For 9 crystals of space group I4/mmm I computed the volume per atom, density and minimum direct gap using PBEsol as implemented in Quantum ESPRESSO. The values are collected below. Unlike the other columns, the mean atomic mass needs no calculation, since the formula fixes it.

```json
[
  {"crystal": "Ba5Se4O", "volume per atom (Å³)": 32.8, "density (g/cm³)": 5.159, "mean atomic mass (u)": 101.85, "minimum direct gap (eV)": 1.4},
  {"crystal": "BaMg2As2", "volume per atom (Å³)": 25.1, "density (g/cm³)": 4.439, "mean atomic mass (u)": 67.16, "minimum direct gap (eV)": 0.9},
  {"crystal": "Cs4NaLiSb2Cl12", "volume per atom (Å³)": 29.9, "density (g/cm³)": 3.418, "mean atomic mass (u)": 61.52, "minimum direct gap (eV)": 1.1},
  {"crystal": "Cu3BrCl2", "volume per atom (Å³)": 16.5, "density (g/cm³)": 5.734, "mean atomic mass (u)": 56.91, "minimum direct gap (eV)": 1.4},
  {"crystal": "Ca2PbO4", "volume per atom (Å³)": 15.0, "density (g/cm³)": 5.559, "mean atomic mass (u)": 50.19, "minimum direct gap (eV)": 1.9},
  {"crystal": "Na5Br4F", "volume per atom (Å³)": 25.5, "density (g/cm³)": 2.952, "mean atomic mass (u)": 45.36, "minimum direct gap (eV)": 3.4},
  {"crystal": "Ca2SnO4", "volume per atom (Å³)": 13.7, "density (g/cm³)": 4.562, "mean atomic mass (u)": 37.55, "minimum direct gap (eV)": 3.4},
  {"crystal": "Na2PtH4", "volume per atom (Å³)": 12.8, "density (g/cm³)": 4.545, "mean atomic mass (u)": 35.01, "minimum direct gap (eV)": 2.1},
  {"crystal": "Ca2GeO4", "volume per atom (Å³)": 11.6, "density (g/cm³)": 4.422, "mean atomic mass (u)": 30.97, "minimum direct gap (eV)": 3.8}
]
```

In this set the minimum direct gap is smallest for BaMg2As2 (0.9 eV) and largest for Ca2GeO4 (3.8 eV). I see the mean atomic mass and the minimum direct gap moving in opposite directions in most cases: a crystal with a higher mean atomic mass usually has a smaller minimum direct gap. Ba5Se4O does not fit this: its mean atomic mass is higher than that of Cs4NaLiSb2Cl12 (101.85 u against 61.52 u), yet its minimum direct gap is larger (1.4 eV against 1.1 eV). The series Ca2GeO4 3.8 eV, Ca2SnO4 3.4 eV, Ca2PbO4 1.9 eV shows the minimum direct gap falling with each heavier element of the group. The 3 crystals that contain calcium have a mean minimum direct gap of 3.0 eV, the others one of 1.7 eV.